# The mean nearest-neighbour distance and maximum zone-centre phonon frequency without LO shift of crystals of two elements

This table brings together 12 crystals of two elements and reports their mean nearest-neighbour distance and maximum zone-centre phonon frequency without LO shift, which we compute with LDA in VASP.

| crystal | mean nearest-neighbour distance (Å) | max. phonon at Γ, no LO shift (cm⁻¹) |
|---|---|---|
| RuO2 (rutile) | 1.9192 | 740.3 |
| WO3 (ReO3 type) | 1.8954 | 602.9 |
| ZrO2 (fluorite) | 2.1792 | 580.9 |
| SnO2 (fluorite) | 2.1858 | 530.0 |
| CdO (P4_2/mnm) | 2.1395 | 505.2 |
| SiGe (Pmm2) | 2.3689 | 475.7 |
| TaN (rock salt) | 2.1796 | 419.7 |
| MgF2 (fluorite) | 2.0989 | 416.5 |
| MnAl (CsCl type) | 2.4971 | 354.1 |
| ScAl (CsCl type) | 2.8674 | 295.8 |
| TiRe (Cmmm) | 2.6074 | 282.2 |
| SrSe (rock salt) | 3.0674 | 143.7 |

Of all entries, SrSe shows the largest mean nearest-neighbour distance (3.0674 Å), while WO3 shows the smallest (1.8954 Å). The table shows a tendency for the mean nearest-neighbour distance to decrease as the maximum zone-centre phonon frequency without LO shift increases. Compare SnO2 with MgF2: the maximum zone-centre phonon frequency without LO shift of SnO2, 530.0 cm⁻¹, exceeds that of MgF2, 416.5 cm⁻¹, yet the mean nearest-neighbour distance of SnO2, 2.1858 Å, is larger than the 2.0989 Å of MgF2.